## Band gap, surface energy, density of states near the Fermi level and mean nearest-neighbour distance of films with (11-20) faces

Using PBE in VASP, the band gap, surface energy, density of states near the Fermi level and mean nearest-neighbour distance were calculated for 8 films with (11-20) faces, and the results are tabulated below.

| crystal | crystal structure | film | band gap (eV) | surface energy (J/m²) | DOS within 0.2 eV of the Fermi level (states/eV per atom) | mean nearest-neighbour distance (Å) |
|---|---|---|---|---|---|---|
| CoPtSeO(11-20) | R3m | 7.9 Å | 0.00 | 0.4 | 0.657 | 2.032 |
| FeNi(11-20) | WC type | 7.5 Å | 0.00 | 2.2 | 1.103 | 2.444 |
| AlCoAg(11-20) | P3m1 | 4.2 Å | 0.00 | 1.2 | 0.873 | 2.480 |
| Al7Cu(11-20) | R-3m | 5.7 Å | 0.00 | 1.0 | 0.456 | 2.674 |
| TaAl(11-20) | WC type | 4.4 Å | 0.00 | 1.9 | 0.719 | 2.723 |
| PdBi(11-20) | NiAs type | 13.0 Å | 0.00 | 0.7 | 0.571 | 2.818 |
| Bi(11-20) | R-3m | 4.6 Å | 0.00 | 0.2 | 0.343 | 3.073 |
| Lu(11-20) | hcp | 7.0 Å | 0.00 | 1.1 | 1.801 | 3.319 |

Where the surface energy is higher, the density of states near the Fermi level is mostly higher too. Compare Al7Cu(11-20) with CoPtSeO(11-20): the surface energy is 1.0 J/m² against 0.4 J/m², so higher for Al7Cu(11-20), while the density of states near the Fermi level of Al7Cu(11-20) is lower, 0.456 states/eV per atom against 0.657 states/eV per atom. TaAl(11-20) relative to Lu(11-20) is a further case. Its surface energy is higher (1.9 J/m² and 1.1 J/m² respectively), whereas its density of states near the Fermi level is lower (0.719 states/eV per atom and 1.801 states/eV per atom respectively).